# Table of band gap, electron affinity and ionisation energy: films with (100) faces

Listed below are 6 films with (100) faces with their band gap, electron affinity and ionisation energy. All values were calculated with PBE+D3(BJ), using VASP. Geometries come from an earlier relaxation with PBEsol.

| crystal | crystal structure | film | band gap (eV) | electron affinity (eV) | ionisation energy (eV) |
|---|---|---|---|---|---|
| GeO2(100) | rutile | 13.3 Å | 2.035 | 6.3 | 8.30 |
| SiO2(100) | P4_12_12 | 10.1 Å | 2.353 | 4.7 | 7.05 |
| Bi2SO2(100) | I4/mmm | 3.8 Å | 1.702 | 3.2 | 4.94 |
| BaZnAsF(100) | P4/nmm | 4.2 Å | 1.049 | 2.9 | 3.93 |
| KC(100) | Immm | 11.7 Å | 2.840 | 1.0 | 3.82 |
| NaZnP(100) | P4/nmm | 10.0 Å | 0.615 | 3.2 | 3.77 |

A larger electron affinity tends to go with a higher ionisation energy, though not in every case. One exception: NaZnP(100) has a larger electron affinity than BaZnAsF(100), 3.2 eV against 2.9 eV, but a lower ionisation energy, 3.77 eV against 3.93 eV.